Densities of states near the Fermi level for a set of crystals that contain niobium

For 11 crystals that contain niobium, the densities of states near the Fermi level were calculated with BLYP in Quantum ESPRESSO 7.5 and collected in the table below. Relaxed structures were taken from prior r2SCAN calculations. The mean atomic mass in the table was not a result of the calculations but followed from the formula.

| crystal | structure | DOS within 0.2 eV of the Fermi level (states/eV per atom) | mean atomic mass (u) |
|---|---|---|---|
| Ta2NbRu4W | P4mm | 0.94 | 130 |
| TaNbP2 | P4/mmm | 0.74 | 84 |
| Nb2AlCu | Pmmm | 0.68 | 69 |
| TaNb4As5 | C2/m | 0.62 | 93 |
| BaNbAl2O6 | I-42m | 0.59 | 38 |
| Nb2C | CdI2 type | 0.48 | 66 |
| Ti2NbN3 | Immm | 0.45 | 38 |
| TaNbN | P31m | 0.37 | 96 |
| TaNb4N5 | C2/m | 0.37 | 62 |
| Hf4NbN5 | I4/mmm | 0.29 | 88 |
| TaNbB2 | P4/mmm | 0.20 | 74 |

The table showed no evident trend linking the density of states near the Fermi level to the mean atomic mass. At the two ends of the range of density of states near the Fermi level stood Ta2NbRu4W with 0.94 states/eV per atom and TaNbB2 with 0.20 states/eV per atom. The 4 crystals that contain nitrogen had a mean density of states near the Fermi level of 0.37 states/eV per atom, the others one of 0.61 states/eV per atom.